Crystals of space group Cmmm: density and formation energy

This entry covers 10 crystals of space group Cmmm. Their density and formation energy were calculated with PBE, using VASP. PBE usually gives volumes slightly larger than measured. Densities therefore come out slightly too low.

| crystal | density (g/cm³) | formation energy (eV/atom) |
|---|---|---|
| YOs2ReSi2 | 11.9 | -0.383 |
| Pb4Te3S | 8.3 | -0.229 |
| TaCrO4 | 7.4 | -2.462 |
| VWSe4 | 7.1 | -0.307 |
| SiSn3O8 | 6.2 | -1.812 |
| Ga4As3N | 6.2 | 0.190 |
| BaNi2AsP | 6.1 | -0.729 |
| CoMoSi4 | 5.7 | -0.183 |
| NbVO4 | 5.2 | -2.509 |
| BaNaAl8 | 2.8 | -0.088 |

The formation energy is highest for Ga4As3N, with 0.190 eV/atom. It is lowest for NbVO4, with -2.509 eV/atom. Knowing the formation energy of a crystal in this table says little about its density. The mean formation energy is -2.261 eV/atom for the 3 crystals that contain oxygen. It is -0.247 eV/atom for the remaining ones.